### Crystals that contain platinum: Fermi velocity and density of states near the Fermi level

We calculated Fermi velocity and density of states near the Fermi level for 11 crystals that contain platinum. The method was TPSS. The program was VASP 6.6.1. The results are listed below. The structures used here come from an earlier relaxation with PBEsol. Mean atomic masses were not calculated by the method. They are taken from the formula.

| crystal | structure | mean Fermi velocity (×10⁵ m/s) | mean atomic mass (u) | DOS within 0.2 eV of the Fermi level (states/eV per atom) |
|---|---|---|---|---|
| AgPt | WC type | 8.8 | 151.5 | 0.4 |
| PdPtTe2 | P-3m1 | 5.8 | 139.2 | 0.5 |
| PtMo | Pmma | 3.9 | 145.5 | 0.7 |
| MnPt3 | Cu3Au type | 4.2 | 160.0 | 0.7 |
| CuPt | Pmmn | 3.7 | 129.3 | 0.8 |
| TiPt | Pmma | 3.4 | 121.5 | 1.0 |
| Fe2CoPt | Pmmm | 3.1 | 91.4 | 1.0 |
| MnFeNiPt | Pmmm | 3.2 | 91.1 | 1.0 |
| NiPt | R-3m | 3.8 | 126.9 | 1.2 |
| PdPt3 | Pmmm | 3.1 | 172.9 | 1.8 |
| DyPtBi | half-Heusler | 0.5 | 188.9 | 2.6 |

The Fermi velocities mostly run against the densities of states near the Fermi level. A crystal with a higher density of states near the Fermi level usually has a lower Fermi velocity. Compare NiPt with TiPt. The density of states near the Fermi level of NiPt, 1.2 states/eV per atom, is higher than the 1.0 states/eV per atom of TiPt. The Fermi velocity of NiPt, 3.8 ×10⁵ m/s, is higher than the 3.4 ×10⁵ m/s of TiPt. This goes against the tendency. The Fermi velocity ranges from 0.5 ×10⁵ m/s for DyPtBi to 8.8 ×10⁵ m/s for AgPt.